### Summary of electron affinity and ionisation energy for films that contain lead

For 6 films that contain lead, the electron affinity and ionisation energy were calculated with HSEsol, using VASP 6.6.1, and are summarised in the table. The crystal structures had been relaxed beforehand with r2SCAN.

| crystal | crystal structure | film | electron affinity (eV) | ionisation energy (eV) |
|---|---|---|---|---|
| RbPb2AsBr2(11-20) | P-6m2 | 4.3 Å | 2.92 | 4.78 |
| Pb5Se2S3(010) | Immm | 12.2 Å | 3.19 | 4.93 |
| Pb2TeS(11-20) | R-3m | 8.9 Å | 3.44 | 5.12 |
| Cd2Pb3Se5(010) | C2/m | 9.0 Å | 3.57 | 5.21 |
| LiGaPb2O6(10-10) | P-31m | 18.7 Å | 6.38 | 7.45 |
| PbO2(110) | rutile | 14.1 Å | 7.84 | 8.49 |

The electron affinity is largest for PbO2(110), with 7.84 eV, and smallest for RbPb2AsBr2(11-20), with 2.92 eV. The crystals are ordered in the same way by the electron affinity as by the ionisation energy, with no crossing in the sequence.